Calculated Poisson's ratio and lattice parameter a for crystals of space group P-3m1 that contain arsenic

Each row is one of 7 crystals of space group P-3m1 that contain arsenic. The Poisson's ratio and lattice parameter a come from calculations with PBE. The program was VASP.

```
crystal     Poisson's ratio   a (Å)
CoAuAs2               0.448  3.8455
GaIn2SbAs2            0.353  3.9980
Mg3As2                0.313  4.2956
CaMg2As2              0.211  4.3777
CaCd2As2              0.256  4.4513
BaMg2As2              0.206  4.5182
BaCd2As2              0.252  4.5949
```

Here lattice parameter a and Poisson's ratio mostly move in opposite directions. A larger lattice parameter a usually comes with a lower Poisson's ratio. CaCd2As2 and CaMg2As2 break the pattern. With 4.4513 Å against 4.3777 Å, CaCd2As2 has the larger lattice parameter a. Its Poisson's ratio of 0.256 is higher than the 0.211 of CaMg2As2.

The highest Poisson's ratio belongs to CoAuAs2, with 0.448. The lowest Poisson's ratio belongs to BaMg2As2, with 0.206. Take the averages. The 3 crystals that contain magnesium come to 0.243 in Poisson's ratio, and the rest to 0.327.